Using the unnamed code at the r2SCAN level, we have calculated the mean nearest-neighbour distance, density of states near the Fermi level and formation energy of 7 crystals that contain niobium, and the table below sets them side by side. The mean atomic mass listed in the table follows from the formula of each crystal and does not depend on the calculations.

| crystal | structure | mean nearest-neighbour distance (Å) | DOS within 0.2 eV of the Fermi level (states/eV per atom) | mean atomic mass (u) | formation energy (eV/atom) |
|---|---|---|---|---|---|
| Ti3NbAl2N2 | P3m1 | 2.27 | 0.4 | 40 | -1.1873 |
| Ti5NbC3 | P31m | 2.12 | 0.8 | 41 | -0.7271 |
| NbAl2Co | I-4m2 | 2.70 | 0.7 | 51 | -0.1826 |
| TaNbVN3 | P-6 | 2.06 | 0.2 | 61 | -1.2455 |
| Nb2AsP | Imm2 | 2.56 | 0.2 | 73 | -0.9469 |
| Nb3Al | Pm-3n | 2.67 | 1.5 | 76 | -0.2258 |
| Nb3Al2W3 | R32 | 2.61 | 0.9 | 111 | -0.1446 |

On the whole, crystals with a higher density of states near the Fermi level also tend to have a higher formation energy, although the trend is not without exceptions. Looking closely, Ti3NbAl2N2 and Nb2AsP do not fit the pattern. The density of states near the Fermi level is 0.4 states/eV per atom for Ti3NbAl2N2 and 0.2 states/eV per atom for Nb2AsP, while the formation energy is -1.1873 eV/atom for Ti3NbAl2N2 and -0.9469 eV/atom for Nb2AsP, so the formation energy of Ti3NbAl2N2 is lower. If we separate out the 4 crystals that contain aluminium, their mean density of states near the Fermi level comes to 0.9 states/eV per atom, compared with 0.4 states/eV per atom for the others.